Table of formation energy, minimum direct gap and effective hole mass, calculated with PBE+D3(BJ) in VASP, covering 6 crystals of space group Cm. The column of mean atomic mass was worked out from the formulae, not calculated.

```json
[
  {"crystal": "Mo5Te3Se7", "formation energy (eV/atom)": -0.5398, "minimum direct gap (eV)": 1.2, "hole mass (mₑ)": 1.040, "mean atomic mass (u)": 94},
  {"crystal": "AsPI4N2", "formation energy (eV/atom)": -0.0812, "minimum direct gap (eV)": 1.4, "hole mass (mₑ)": 1.412, "mean atomic mass (u)": 80},
  {"crystal": "Ga2In2Se3S", "formation energy (eV/atom)": -0.5320, "minimum direct gap (eV)": 0.6, "hole mass (mₑ)": 0.192, "mean atomic mass (u)": 80},
  {"crystal": "ZrHf3SeS7", "formation energy (eV/atom)": -1.6439, "minimum direct gap (eV)": 0.7, "hole mass (mₑ)": 0.317, "mean atomic mass (u)": 78},
  {"crystal": "Ga2In2TeS3", "formation energy (eV/atom)": -0.5164, "minimum direct gap (eV)": 0.7, "hole mass (mₑ)": 0.330, "mean atomic mass (u)": 74},
  {"crystal": "CdSnO2", "formation energy (eV/atom)": -1.2261, "minimum direct gap (eV)": 0.9, "hole mass (mₑ)": 0.304, "mean atomic mass (u)": 66}
]
```

The largest minimum direct gap in the table is that of AsPI4N2 (1.4 eV), the smallest that of Ga2In2Se3S (0.6 eV). The minimum direct gap broadly follows the effective hole mass: a larger effective hole mass usually comes with a larger minimum direct gap.

Against the trend, Ga2In2TeS3 has a minimum direct gap of 0.7 eV, smaller than the 0.9 eV of CdSnO2, even though its effective hole mass of 0.330 mₑ is larger than the 0.304 mₑ of CdSnO2. Taking only the 3 crystals that contain sulfur gives a mean minimum direct gap of 0.7 eV. All other entries give 1.2 eV.

Calculations of this kind say nothing about whether each crystal can actually be made, and some of them are known only on paper.